**Table of longitudinal speed of sound, minimum optical phonon frequency and Debye temperature: crystals of three elements**

Each row below is one of 15 crystals of three elements, with its longitudinal speed of sound, minimum optical phonon frequency and Debye temperature as calculated by the chgnet package using CHGNet 0.3.0.

| crystal | longitudinal speed of sound (km/s) | min. optical phonon at Γ (cm⁻¹) | elastic Debye temperature (K) |
|---|---|---|---|
| MgTiO3 (Imma) | 8.86 | -209.4 | 728 |
| SnSiO4 (Cmmm) | 7.53 | 118.2 | 591 |
| NbW2O8 (Cmmm) | 7.15 | -280.9 | 531 |
| HfV3O8 (P2/m) | 6.95 | 55.5 | 499 |
| HfGeO4 (Pmn2_1) | 6.37 | 78.3 | 482 |
| LiZnN (half-Heusler) | 6.01 | 253.2 | 425 |
| Fe3AsO7 (R3m) | 5.55 | -69.1 | 380 |
| MgCuO2 (P3m1) | 5.46 | 68.1 | 308 |
| HfVO4 (Pmn2_1) | 5.37 | 35.3 | 312 |
| MgCoF4 (Cmmm) | 5.30 | 71.0 | 399 |
| Sr3TeO6 (R-3) | 5.28 | 75.3 | 358 |
| La2CoO4 (I4/mmm) | 4.87 | 83.3 | 319 |
| ZnTeO4 (P2/c) | 4.87 | 82.8 | 352 |
| Ta3VO8 (P2/m) | 4.78 | 53.6 | 300 |
| VIr3O6 (R3) | 4.63 | 108.6 | 286 |

There is a general trend in the table for the longitudinal speed of sound to be higher where the Debye temperature is higher. The trend does not hold for Sr3TeO6 and MgCuO2. Sr3TeO6 has a higher Debye temperature than MgCuO2 (358 K and 308 K). Its longitudinal speed of sound of 5.28 km/s is still lower than the 5.46 km/s of MgCuO2. ZnTeO4 and HfVO4 also go against the tendency: ZnTeO4 has the higher Debye temperature of the two (352 K against 312 K), yet its longitudinal speed of sound is lower (4.87 km/s against 5.37 km/s). The Debye temperature spans from 286 K for VIr3O6 up to 728 K for MgTiO3.

Some entries in the phonon table may be negative. These are imaginary frequencies, and their presence means that the structure is not stable in this form.